Results for point defects in crystals that contain gallium, change in volume per atom and distance to the site's neighbours

The table lists 6 point defects in crystals that contain gallium. For each, the change in volume per atom and distance to the site's neighbours come from SevenNet-0+D3(BJ) calculations run in SevenNet.

```
crystal    crystal structure                                            defect  change in volume (%)  mean distance to neighbours (Å)
Ga2InAs2P               P3m1                                           12.5% S                 -1.43                           2.5188
GaS                 P6_3/mmc                        Se-doped, cell of 32 atoms                  0.94                           2.4393
GaInN2                   R3m                                           7.14% S                  3.43                           2.4025
Ga2TeSe                  R3m  14.3% Cl, −1% biaxial strain in the (0001) plane                 -0.02                           2.6039
Ga4TeSe2S               P2/m                                            25% Cl                 -1.70                           2.5414
Al3Ga3Fe2               P2/m                        In-doped, cell of 32 atoms                  0.95                           2.4869
```

The distance to the site's neighbours and the change in volume per atom mostly run opposite: where the distance to the site's neighbours is larger, the change in volume per atom tends to be smaller. Compare Ga2TeSe with 14.3% Cl with Ga2InAs2P with 12.5% S: distance to the site's neighbours 2.6039 Å against 2.5188 Å, change in volume per atom -0.02 % against -1.43 %. The distance to the site's neighbours of Ga2TeSe with 14.3% Cl is larger, and still its change in volume per atom is larger. The change in volume per atom ranges from -1.70 % for Ga4TeSe2S with 25% Cl to 3.43 % for GaInN2 with 7.14% S.